# Point defects in crystals that contain gallium: gap between filled and empty levels and maximum atomic spin moment

This table lists the gap between filled and empty levels and maximum atomic spin moment of 15 point defects in crystals that contain gallium. The values were calculated with r2SCAN+D3(BJ)-ATM in the unnamed code. The crystal structures had been relaxed with r2SCAN before these calculations.

| crystal | crystal structure | defect | gap between filled and empty levels (eV) | max. spin moment of an atom (μB) |
|---|---|---|---|---|
| AlGa3P2N2 | Cm | Ga vacancy (next to 2 N), cell of 31 atoms | 0.000 | 0.229 |
| Al3GaIn2N6 | P3m1 | Si-doped, cell of 36 atoms | 0.000 | 0.229 |
| Mg2GaCuSe4 | I-42m | I-doped, cell of 40 atoms | 0.000 | 0.238 |
| Sr6AlGaN6 | P-6 | Si-doped, cell of 28 atoms | 0.000 | 0.198 |
| InGaZnO4 | R3m | Na-doped, cell of 49 atoms | 0.000 | 0.182 |
| Sc3GaO6 | R-3 | Ga vacancy, cell of 39 atoms | 0.000 | 0.385 |
| GaInAsP | Pmm2 | As vacancy, cell of 31 atoms | 0.000 | 0.069 |
| Al4GaP5 | Imm2 | P vacancy (next to 3 Al and 1 Ga), cell of 29 atoms | 0.170 | 0.090 |
| GaAlN2 | Cm | N vacancy (site 4 of 6), cell of 35 atoms | 0.262 | 0.043 |
| ScGaO3 | Cm | Hg-doped, cell of 30 atoms | 0.286 | 0.192 |
| Ga2TeSe2 | I4_1md | Ge-doped, cell of 40 atoms | 0.353 | 0.209 |
| ScAl2GaN4 | Pm | N vacancy (next to 1 Al, 2 Ga and 1 Sc), cell of 31 atoms | 0.416 | 0.087 |
| Al3GaO6 | Cm | Al vacancy (site 2 of 3), cell of 29 atoms | 0.560 | 0.737 |
| Sc2AlGaO6 | R3 | Sn-doped, cell of 40 atoms | 0.596 | 0.156 |
| Sr6GaN5 | P6_3/mcm | C-doped, cell of 24 atoms | 0.608 | 0.418 |

Knowing the gap between filled and empty levels of a crystal in this table does not help much to guess its maximum atomic spin moment. Of all crystals in the table, the Al vacancy in Al3GaO6 has the largest maximum atomic spin moment, at 0.737 μB. The N vacancy in GaAlN2 has the smallest maximum atomic spin moment, at 0.043 μB.